### Computed formation energy, volume per atom and density of crystals of four elements

For 16 crystals of four elements, the formation energy, volume per atom and density given below were computed with VASP at the PBEsol level. The mean atomic mass is not a computed quantity but follows directly from the chemical formula.

| crystal | formation energy (eV/atom) | volume per atom (Å³) | density (g/cm³) | mean atomic mass (u) |
|---|---|---|---|---|
| Pt5Ru2Si2Ge2 (P3m1) | -0.321 | 15.3 | 13.6 | 125.4 |
| ZnCd2HgTe4 (P3m1) | -0.303 | 32.7 | 6.4 | 125.1 |
| ZnPb4SeS4 (Cm) | -0.517 | 25.6 | 7.1 | 110.1 |
| Sn3TeSeS (P3m1) | -0.388 | 26.8 | 6.1 | 99.1 |
| Li2In2Te3S (C2) | -0.661 | 29.6 | 4.6 | 82.3 |
| ZrAg2PbS4 (C2/m) | -0.706 | 22.1 | 6.0 | 80.3 |
| Al2GaIn2As5 (Pm) | -0.295 | 24.8 | 4.9 | 72.8 |
| Ba2SnPbO6 (I4/m) | -2.076 | 14.8 | 7.8 | 69.7 |
| Al6InSb5P2 (R3m) | -0.152 | 27.3 | 4.1 | 67.7 |
| FeRuBi2O6 (Cm) | -1.080 | 12.6 | 8.8 | 67.1 |
| CoNiSiGe (Pm) | -0.465 | 12.3 | 7.4 | 54.6 |
| NaTi2SbC (P4/mmm) | -0.192 | 16.1 | 5.2 | 50.5 |
| AlGaInN3 (P4mm) | -0.341 | 10.9 | 6.4 | 42.3 |
| Ti2MoCN2 (I4/mmm) | -1.249 | 9.6 | 6.7 | 38.6 |
| HgSiH2O4 (Pm) | -1.443 | 8.6 | 7.1 | 36.8 |
| MgVPO6 (Cm) | -2.413 | 11.9 | 3.1 | 22.5 |

The volume per atom ranges from 8.6 Å³ for HgSiH2O4 to 32.7 Å³ for ZnCd2HgTe4. With some exceptions, the crystals with a higher mean atomic mass also show a larger volume per atom. One departure from the trend concerns Pt5Ru2Si2Ge2 and Al6InSb5P2: the mean atomic mass of Pt5Ru2Si2Ge2 is higher (125.4 u versus 67.7 u), yet its volume per atom (15.3 Å³) is smaller than that of Al6InSb5P2 (27.3 Å³). A similar mean atomic mass does not imply a similar volume per atom, as the case of Pt5Ru2Si2Ge2 (125.4 u, 15.3 Å³) and ZnCd2HgTe4 (125.1 u, 32.7 Å³) shows. The mean volume per atom is 29.7 Å³ for the 3 crystals that contain tellurium and 16.3 Å³ for all others.